Using GPAW and PBEsol+D3(BJ), the formation energy, density and band gap were calculated for 14 crystals that contain selenium, as listed in the table below. The mean atomic mass in the table is not a calculated result. It follows directly from the formula.

```
crystal             formation energy (eV/atom)  density (g/cm³)  mean atomic mass (u)  band gap (eV)
Li2Ga2TeSe3 (C2)                        −0.771              4.5                 64.73          2.063
Zn2SeS (R3m)                            −0.730              5.0                 60.45          1.540
Zn2SeS (P3m1)                           −0.728              5.0                 60.45          1.526
MgCdSe2 (P3m1)                          −0.825              4.7                 73.66          1.392
Zn4TeSe3 (P-43m)                        −0.516              5.7                 78.25          1.109
GaSe (P6_3mc)                           −0.523              5.3                 74.35          0.784
MgCd3TeSe3 (P3m1)                       −0.549              5.3                 90.76          0.679
Ga8Te2Se3S3 (P3m1)                      −0.498              5.1                 71.63          0.489
Ga4TeSeS2 (P3m1)                        −0.520              5.0                 68.70          0.163
SeS3 (Im-3m)                             0.132              4.2                 43.79          0.000
Cd3HgTeSe3 (P3m1)                       −0.353              6.5                112.79          0.000
CdCu2GeSe4 (I-42m)                      −0.249              5.9                 78.50          0.000
Hg4TeSe3 (P-43m)                        −0.134              8.2                145.86          0.000
ZnCdHgSe3 (P3m1)                        −0.388              6.7                102.55          0.000
```

The highest density belongs to Hg4TeSe3, and the lowest to SeS3. A higher density tends to come with a higher mean atomic mass in this table.

Zn2SeS (R3m) and MgCdSe2 go against this: Zn2SeS (R3m) has a density of 5.0 g/cm³ and MgCdSe2 one of 4.7 g/cm³, but the mean atomic mass is 60.45 u for Zn2SeS (R3m) and 73.66 u for MgCdSe2, so that of Zn2SeS (R3m) is lower. The lower density of MgCdSe2 comes from the room its atoms take up, 26.2 Å³ per atom against 20.1 Å³ for Zn2SeS (R3m). This outweighs their greater mass, since density is mean atomic mass divided by volume per atom. For the 3 crystals that contain mercury, the mean density is 7.1 g/cm³, while the other crystals average 5.1 g/cm³.